**Results for point defects in crystals that contain tungsten: calculated distance to the site's neighbours and density of states near the Fermi level**

Calculations with PBE in SIESTA 5.4.2 provided the distance to the site's neighbours and density of states near the Fermi level of 11 point defects in crystals that contain tungsten, which are presented in the following table.

```
crystal  crystal structure                                         defect  mean distance to neighbours (Å)  DOS within 0.4 eV of the Fermi level (states/eV per atom)
RuWO4                 Cmmm                                        6.25% P                             2.22                                                       0.41
TaWS4                    –                                4.17% Cl, sheet                             2.54                                                       0.36
WSiC2                 P3m1                                          25% P                             2.25                                                       0.45
Ti4WC5                R-3m                                        6.67% P                             2.34                                                       0.29
WGe                  P2_13                                          25% P                             2.85                                                       0.60
W                      bcc                                       12.5% Mo                             2.76                                                       0.51
ReWO6               P4/mmm                     Nb-doped, cell of 32 atoms                             1.96                                                       0.14
Ti3WO8                Cmmm                     Hf-doped, cell of 24 atoms                             2.09                                                       0.46
WMo3                  Cmmm                                       16.7% Ta                             2.78                                                       0.52
W3Mo                I4/mmm  25% Nb, +1% biaxial strain in the (001) plane                             2.77                                                       0.47
WMoTe4                   –                                4.17% As, sheet                             2.60                                                       0.29
```

On the whole, a higher density of states near the Fermi level is accompanied by a larger distance to the site's neighbours. One departure from the trend concerns Hf-doped Ti3WO8 and WMoTe4 with 4.17% As. With 0.46 states/eV per atom against 0.29 states/eV per atom, Hf-doped Ti3WO8 has the higher density of states near the Fermi level, but its distance to the site's neighbours (2.09 Å) is smaller than that of WMoTe4 with 4.17% As (2.60 Å). Of all entries, WGe with 25% P has the largest distance to the site's neighbours and Nb-doped ReWO6 the smallest distance to the site's neighbours, at 2.85 Å and 1.96 Å respectively. The 3 crystals that contain oxygen have a mean distance to the site's neighbours of 2.09 Å, compared with 2.61 Å for the remaining ones.